## Calculated minimum direct gaps of crystals that contain zinc

Below we give the minimum direct gaps for 6 crystals that contain zinc, as calculated with AM05 in Elk 10.4.9. We relax all crystal structures with r2SCAN before these calculations. We obtain the mean atomic mass from the chemical formula, not from the calculations.

| crystal | mean atomic mass (u) | minimum direct gap (eV) |
|---|---|---|
| Zn3BeS4 (P3m1) | 42 | 2.6 |
| ZnSe (zinc blende) | 72 | 1.3 |
| Zn2Hg2SeS3 (P3m1) | 88 | 0.2 |
| ZnCdSeS (Pmm2) | 72 | 1.0 |
| ZnS (zinc blende) | 49 | 2.1 |
| ZnH2 (rutile) | 22 | 1.8 |

A higher mean atomic mass mostly goes with a smaller minimum direct gap in this set. Compared with ZnH2, Zn3BeS4 has a higher mean atomic mass (42 u against 22 u), yet a larger minimum direct gap (2.6 eV against 1.8 eV), contrary to the trend.